Calculated band gap and surface energy of films with (010) faces that contain tellurium

Here are the calculated band gap and surface energy of 16 films with (010) faces that contain tellurium. Method: PBEsol, run in the unnamed code.

| crystal | crystal structure | film | band gap (eV) | surface energy (J/m²) |
|---|---|---|---|---|
| ZnHg3Te2Se2(010) | Cm | 8.7 Å | 0.758 | 0.180 |
| Sc2Ge2Te4Se(010) | Cm | 5.8 Å | 1.212 | 0.213 |
| Sb4Te3Se3(010) | C2/m | 4.2 Å | 1.345 | 0.228 |
| ZnCdTe2(010) | Cm | 4.4 Å | 2.155 | 0.244 |
| TlAgTe(010) | Pnma | 7.3 Å | 0.516 | 0.294 |
| Mg2Zn3Te5(010) | R3m | 6.6 Å | 1.951 | 0.332 |
| Ge3Sn3Te3SeS2(010) | Cm | 18.6 Å | 0.503 | 0.336 |
| Zn5TeSe2S2(010) | Imm2 | 4.0 Å | 1.877 | 0.337 |
| Sc2TeS2(010) | Immm | 10.1 Å | 1.141 | 0.412 |
| Ge2SnTe2Se(010) | Cm | 6.3 Å | 0.395 | 0.416 |
| CoTe2(010) | Pnnm | 15.5 Å | 0.000 | 0.468 |
| ZrInAgTe3(010) | P2_1/m | 6.1 Å | 0.000 | 0.492 |
| Pt2TeSe2S(010) | Cm | 3.8 Å | 0.584 | 0.607 |
| NbTe2(010) | C2/m | 5.4 Å | 0.000 | 0.694 |
| Nb2Te3(010) | C2/m | 5.5 Å | 0.000 | 0.915 |
| V2SbTeS(010) | P2_1/m | 8.3 Å | 0.000 | 1.098 |

Of all crystals here, V2SbTeS(010) has the highest surface energy (1.098 J/m²) and ZnHg3Te2Se2(010) the lowest surface energy (0.180 J/m²). In most cases, the crystal with the larger band gap has the lower surface energy. Mg2Zn3Te5(010) and ZnHg3Te2Se2(010) break the trend. With 1.951 eV, the band gap of Mg2Zn3Te5(010) is larger than the 0.758 eV of ZnHg3Te2Se2(010). The surface energy of Mg2Zn3Te5(010) is higher, though: 0.332 J/m² against 0.180 J/m².